This report covers 11 crystals that contain sulfur. Their Young's modulus and formation energy were obtained from PET-OMat-S+D3(BJ) calculations carried out with UPET. We list the mean atomic mass as well, but it is fixed by the formula and not computed in these runs.

| crystal | Young's modulus (GPa) | mean atomic mass (u) | formation energy (eV/atom) |
|---|---|---|---|
| ZrPt2S6 (P-31m) | 43.8 | 74.9 | -0.7643 |
| TiSnS4 (Imma) | 70.7 | 49.1 | -0.9062 |
| Cd3HgSeS3 (P3m1) | 42.6 | 89.1 | -0.5228 |
| HfSn3Se4S4 (Pm) | 46.1 | 81.6 | -0.6931 |
| Bi4Sb4TeSe5S6 (Pm) | 43.5 | 101.9 | -0.3246 |
| BiSb3S4Br4 (Pm) | 31.3 | 85.2 | -0.6757 |
| MgZn2Cd3S6 (P3m1) | 54.7 | 57.1 | -0.8590 |
| BeCd5SeS5 (Cm) | 50.3 | 67.5 | -0.6787 |
| HfPt2Se5S (Cm) | 59.6 | 110.6 | -0.7037 |
| BiSbS2Br2 (Pmn2_1) | 35.5 | 92.4 | -0.7035 |
| ZrSeS (P3m1) | 66.4 | 67.4 | -1.5080 |

In the Young's modulus column the two ends are TiSnS4 and BiSb3S4Br4: TiSnS4 has the highest Young's modulus with 70.7 GPa, and BiSb3S4Br4 the lowest Young's modulus with 31.3 GPa. There is a tendency in the table: a higher Young's modulus mostly comes with a lower formation energy. Compare Bi4Sb4TeSe5S6 with BiSb3S4Br4. Although Bi4Sb4TeSe5S6 has a higher Young's modulus (43.5 GPa versus 31.3 GPa), its formation energy is higher (-0.3246 eV/atom versus -0.6757 eV/atom). The 3 crystals that contain antimony have a mean Young's modulus of 36.8 GPa, the others one of 54.3 GPa.